### Table of substitution energy, distance to the site's neighbours and change in volume per atom for sulfur-doped crystals that contain selenium

The substitution energy, distance to the site's neighbours and change in volume per atom of 7 sulfur-doped crystals that contain selenium are listed below. They were computed with MACE 0.3.16, using MACE-MPA-0+D3(BJ).

| crystal | crystal structure | defect | substitution energy (eV) | mean distance to neighbours (Å) | change in volume (%) |
|---|---|---|---|---|---|
| WSe2 | P6_3/mmc | S-doped, cell of 24 atoms | -0.525 | 2.46 | -0.366 |
| Hf4TeSe7 | Pm | S-doped, cell of 24 atoms | -0.487 | 2.53 | -0.819 |
| MoSe2 | P6_3/mmc | S-doped, cell of 24 atoms | -0.384 | 2.42 | -0.738 |
| WMoSe4 | P-6m2 | S-doped, cell of 24 atoms | -0.380 | 2.42 | -0.714 |
| Sc2BiSbTe2Se4 | P1 | S-doped, cell of 30 atoms | -0.351 | 2.68 | -0.931 |
| InSe | R3m | S-doped, cell of 28 atoms | -0.193 | 2.55 | -0.828 |
| Al2Se2BrCl | Pmm2 | S-doped, −1.2% biaxial strain in the (001) plane, cell of 24 atoms | 1.116 | 2.24 | 0.204 |

The table shows an inverse link. A larger distance to the site's neighbours mostly comes with a smaller change in volume per atom. S-doped WSe2 does not fit the pattern when set beside S-doped MoSe2. Its distance to the site's neighbours is larger (2.46 Å against 2.42 Å). Its change in volume per atom is larger (-0.366 % against -0.738 %). Of all crystals in the table, S-doped Sc2BiSbTe2Se4 has the largest distance to the site's neighbours, at 2.68 Å. The smallest distance to the site's neighbours belongs to S-doped Al2Se2BrCl, at 2.24 Å. The defects are neutral. Their energies are for atoms exchanged with the pure elements.